**Computed volume per atom, Young's modulus and band gap for crystals that contain antimony**

All volume per atom, Young's modulus and band gap values for the 12 crystals that contain antimony below were calculated in the unnamed code at the PBEsol level.

```
crystal       structure  volume per atom (Å³)  Young's modulus (GPa)  band gap (eV)
GaIn2Sb2P         I-4m2                  29.4                     68           0.00
In2CuSbSe2        I-4m2                  27.4                     53           0.00
InAu2SnSb          P3m1                  23.9                     19           0.00
GaAlSb2             R3m                  28.9                     76           0.29
GaBSb2             P3m1                  22.7                     98           0.00
Al6Sb3As2P         P31m                  25.4                     84           0.30
Ga2SbP            I-42d                  23.9                    101           0.78
Al3SbAsP             Cm                  23.9                     94           0.79
AlGaSbP          P222_1                  24.3                     94           0.35
Ga4In2Sb3As3       P3m1                  27.4                     75           0.00
Al3Sb2P            P3m1                  26.1                     78           0.31
GaInSb2            C222                  24.8                     45           0.00
```

In general, a higher Young's modulus goes along with a larger band gap in this set. The tendency does not hold for every pair. GaBSb2 has the higher Young's modulus (98 GPa against 78 GPa for Al3Sb2P), yet its band gap of 0.00 eV is smaller than that of Al3Sb2P, at 0.31 eV. For the 5 crystals that contain indium, the mean Young's modulus comes to 52 GPa, and for the others to 89 GPa. The Young's modulus ranges from 19 GPa for InAu2SnSb up to 101 GPa for Ga2SbP.

Measured band gaps are usually larger than the ones PBEsol gives.